## Films with (11-20) faces that contain nitrogen: surface energy and mean nearest-neighbour distance

Below are the surface energy and mean nearest-neighbour distance of 18 films with (11-20) faces that contain nitrogen. The values come from LDA calculations done in VASP 6.6.1, not from measurement.

```
crystal         crystal structure    film  surface energy (J/m²)  mean nearest-neighbour distance (Å)
Ti2CN(11-20)                 R-3m   7.5 Å                    3.7                                 2.03
TaNbN2(11-20)               P-6m2   8.8 Å                    3.5                                 2.13
HfNbCN(11-20)                 R3m   4.7 Å                    3.5                                 2.14
NbW2CN2(11-20)              P-6m2   5.8 Å                    3.5                                 2.08
NbN(11-20)                WC type  10.2 Å                    3.4                                 2.14
ZrTiN2(11-20)                R-3m   4.6 Å                    3.2                                 2.09
BN(11-20)                wurtzite   3.8 Å                    3.1                                 1.45
ZrMoCN(11-20)                P3m1   6.0 Å                    3.0                                 2.06
MoN(11-20)               P6_3/mmc   7.1 Å                    2.9                                 2.08
GaAlN2(11-20)                P3m1   6.2 Å                    2.3                                 1.83
WN(11-20)                 WC type   8.5 Å                    2.2                                 2.11
RuWN2(11-20)                 P3m1   4.2 Å                    1.9                                 1.93
TaWN2(11-20)                 P3m1   9.0 Å                    1.5                                 1.99
ZnSiN2(11-20)                 R3m   7.6 Å                    1.5                                 1.75
AlGaPN(11-20)                P3m1   6.9 Å                    0.6                                 2.00
In3As2N(11-20)               P3m1   4.0 Å                    0.4                                 2.31
Ga3As2N(11-20)               P3m1   7.4 Å                    0.4                                 2.15
GaInAsN(11-20)               P3m1   7.1 Å                    0.0                                 2.13
```

The highest surface energy belongs to Ti2CN(11-20), at 3.7 J/m². The lowest belongs to GaInAsN(11-20), at 0.0 J/m². Sorting by the mean nearest-neighbour distance does not put the surface energy in any recognisable order here. With 2.03 Å and 2.00 Å, Ti2CN(11-20) and AlGaPN(11-20) are nearly equal in mean nearest-neighbour distance, yet the surface energy is 3.7 J/m² for Ti2CN(11-20) and 0.6 J/m² for AlGaPN(11-20).